Calculated density and mean nearest-neighbour distance for crystals that contain hafnium

This table reports the density and mean nearest-neighbour distance of 10 crystals that contain hafnium, calculated with RPBE using VASP. Mean atomic masses were obtained from the formulas and are not outputs of the calculations.

| crystal | density (g/cm³) | mean atomic mass (u) | mean nearest-neighbour distance (Å) |
|---|---|---|---|
| Sr2HfSnO6 (P4/m) | 6.6 | 56.8 | 2.21 |
| BaSrHf2O6 (Cmmm) | 7.6 | 67.8 | 2.25 |
| HfWO4 (Cmmm) | 9.5 | 71.1 | 2.06 |
| Hf2Ga3Au3 (Amm2) | 13.0 | 144.6 | 2.88 |
| HfTa3 (P-6m2) | 15.1 | 180.3 | 2.98 |
| Hf3Ti3Al2Au (Amm2) | 8.8 | 103.3 | 2.80 |
| ZrHfSi2O8 (I-4m2) | 5.6 | 37.8 | 1.73 |
| Hf2Cd (I4/mmm) | 11.5 | 156.5 | 3.09 |
| ZrHfCrN3 (P3m1) | 9.1 | 60.6 | 2.20 |
| Hf3Ti3Al2Ni (Amm2) | 7.9 | 88.0 | 2.71 |

There is a general tendency for the mean atomic mass to be higher where the density is higher. An exception is HfWO4: its density (9.5 g/cm³) is higher than that of Hf3Ti3Al2Au (8.8 g/cm³), yet its mean atomic mass, 71.1 u, is lower than that of Hf3Ti3Al2Au (103.3 u). Despite its heavier atoms, Hf3Ti3Al2Au is less dense than HfWO4. The reason is the larger room each atom of Hf3Ti3Al2Au occupies, 19.457 Å³ compared with 12.396 Å³, since density is mean atomic mass over volume per atom. Across the table, the density ranges from 5.6 g/cm³ for ZrHfSi2O8 to 15.1 g/cm³ for HfTa3. From calculations of this kind alone, it is not clear that all of these crystals can be made, and some exist only on paper.